# Calculated density and lattice parameter a of crystals of space group R-3m that contain tellurium

For 10 crystals of space group R-3m that contain tellurium, density and lattice parameter a were computed at the rVV10 level using Quantum ESPRESSO and are summarized in the table. Mean atomic masses are derived from the formulae and do not result from the calculations.

```
crystal      mean atomic mass (u)  density (g/cm³)  a (Å)
Nb4Te3                        108            8.025   3.47
PbAs2Te2O2                     92            7.004   3.80
PbAs2Te2S2                     97            6.005   4.05
PbAs2Te2Se2                   110            6.493   4.13
Y4Te3                         105            5.620   4.20
Bi2TeSe2                      141            7.337   4.33
SnSb2Te4                      125            6.140   4.42
GeBi2Te4                      143            7.020   4.43
PbBi2Te4                      162            7.491   4.53
Bi4Te3                        174            7.962   4.54
```

A larger lattice parameter a is mostly accompanied by a higher mean atomic mass. Compared with Nb4Te3, PbAs2Te2S2 has a larger lattice parameter a (4.05 Å against 3.47 Å), while its mean atomic mass is lower (97 u against 108 u).